## Computed elastic constant C12, elastic constant C11, Debye temperature and mean nearest-neighbour distance, crystals that contain sulfur

The table lists the elastic constant C12, elastic constant C11, Debye temperature and mean nearest-neighbour distance of 10 crystals that contain sulfur, calculated with PET-OMat-S in UPET 0.3.1.

| crystal | structure | C12 (GPa) | C11 (GPa) | elastic Debye temperature (K) | mean nearest-neighbour distance (Å) |
|---|---|---|---|---|---|
| RuS2 | Pa-3 | 50 | 390 | 575 | 2.2594 |
| V3S2 | R32 | 96 | 170 | 429 | 2.3100 |
| Ni3SeS | R32 | 108 | 195 | 360 | 2.2736 |
| MgNi4S6 | R-3 | 82 | 151 | 348 | 2.3235 |
| NaCuS | P4/nmm | 24 | 97 | 334 | 2.5877 |
| ZnIn2S4 | spinel | 54 | 90 | 303 | 2.4722 |
| ZnAlSbS | R3m | 32 | 84 | 289 | 2.4432 |
| Mg3Cd3SeS5 | P3m1 | 43 | 77 | 255 | 2.5167 |
| Mg2Zn4Te3S3 | P3m1 | 41 | 83 | 244 | 2.4624 |
| Zn2Hg6Te6SeS | R3m | 28 | 61 | 148 | 2.6486 |

Of these, Ni3SeS has the highest elastic constant C12 (108 GPa) and NaCuS the lowest elastic constant C12 (24 GPa). Crystals with a higher elastic constant C12 mostly have a smaller mean nearest-neighbour distance. Compare V3S2 and RuS2: V3S2 has the higher elastic constant C12 (96 GPa, 50 GPa), but the larger mean nearest-neighbour distance (2.3100 Å, 2.2594 Å). Another exception follows from ZnIn2S4 and ZnAlSbS. Although ZnIn2S4 has a higher elastic constant C12 (54 GPa, against 32 GPa for ZnAlSbS), its mean nearest-neighbour distance is larger: 2.4722 Å against 2.4432 Å. Those that contain zinc, 4 in all, average 39 GPa in elastic constant C12. The remaining crystals average 67 GPa. Some of these crystals exist only on paper, and calculations like these do not show which can be made.